The table lists the band gaps of 6 crystals of space group Imm2, calculated with r2SCAN+D3(BJ) in the unnamed plane-wave code. All calculations use structures relaxed earlier with r2SCAN. Mean atomic mass comes from the formula alone, not from the calculations.

```
crystal   band gap (eV)  mean atomic mass (u)
LaYAl2O6            4.7                 37.78
NaLiC2              3.8                 13.49
Cd3SeS2             1.3                 80.05
Ga3SbAsP            0.7                 72.80
LuYAl2O6            5.1                 41.38
In5Sb2P3            0.0                 91.05
```

Of all entries, LuYAl2O6 has the largest band gap, at 5.1 eV, and In5Sb2P3 the smallest, at 0.0 eV. The tendency is clear but not strict: a larger band gap usually means a lower mean atomic mass. Compare LuYAl2O6 with NaLiC2: band gap 5.1 eV against 3.8 eV, mean atomic mass 41.38 u against 13.49 u. The band gap of LuYAl2O6 is larger, yet its mean atomic mass is higher.